Formation energy, volume per atom and density of crystals of two elements, calculated

The table below lists formation energy, volume per atom and density for 7 crystals of two elements. All values were calculated with PBEsol in VASP.

| crystal | structure | formation energy (eV/atom) | volume per atom (Å³) | density (g/cm³) |
|---|---|---|---|---|
| CePt | Cmcm | -0.9640 | 22.445 | 12.4 |
| MgAg2 | Immm | -0.1837 | 17.243 | 7.7 |
| Mg3Pb | P6_3/mmc | -0.0728 | 23.268 | 5.0 |
| WSe3 | P-1 | -0.0682 | 22.551 | 7.7 |
| PdPt | Imm2 | -0.0277 | 14.732 | 17.0 |
| FeNi | CsCl type | 0.1092 | 11.025 | 8.6 |
| Cu3Rh | Cmme | 0.1227 | 12.225 | 10.0 |

The formation energy of Cu3Rh is the highest in the set (0.1227 eV/atom). The formation energy of CePt is the lowest (-0.9640 eV/atom). Crystals with a higher formation energy mostly have a smaller volume per atom. Mg3Pb and CePt do not fit. With -0.0728 eV/atom against -0.9640 eV/atom, Mg3Pb has the higher formation energy. Its volume per atom, 23.268 Å³, is nonetheless larger than that of CePt, 22.445 Å³.